For 7 crystals of space group P-42m, the band gap, bulk modulus, formation energy and Young's modulus were calculated with PBE using CP2K. The results are collected in the following table. Calculations of this kind do not establish whether all of these crystals can be made, and some of them exist only on paper.

```
crystal     band gap (eV)  bulk modulus (GPa)  formation energy (eV/atom)  Young's modulus (GPa)
YGa2InN4              0.8              133.40                     -0.4964                    132
TiSi2Ge4Sn            0.0               59.24                      0.2089                     52
TaSiGe4Pb2            0.0               50.54                      0.4741                     37
Y2ScAlN4              0.9              129.60                     -1.3614                    102
YAl2InN4              1.3              144.34                     -0.9346                    151
Li2NbAgS4             2.1               14.01                     -0.9423                     20
Si2Ge5C               0.0               80.57                      0.3312                    139
```

The 3 crystals that contain germanium have a mean band gap of 0.0 eV, the remaining ones a mean of 1.3 eV. On the whole, the band gap is smaller where the formation energy is higher, though the tendency is not strict. The tendency does not hold for YAl2InN4 and Y2ScAlN4. Although the formation energy of YAl2InN4 is higher (-0.9346 eV/atom, compared with -1.3614 eV/atom), its band gap of 1.3 eV is larger than the 0.9 eV of Y2ScAlN4.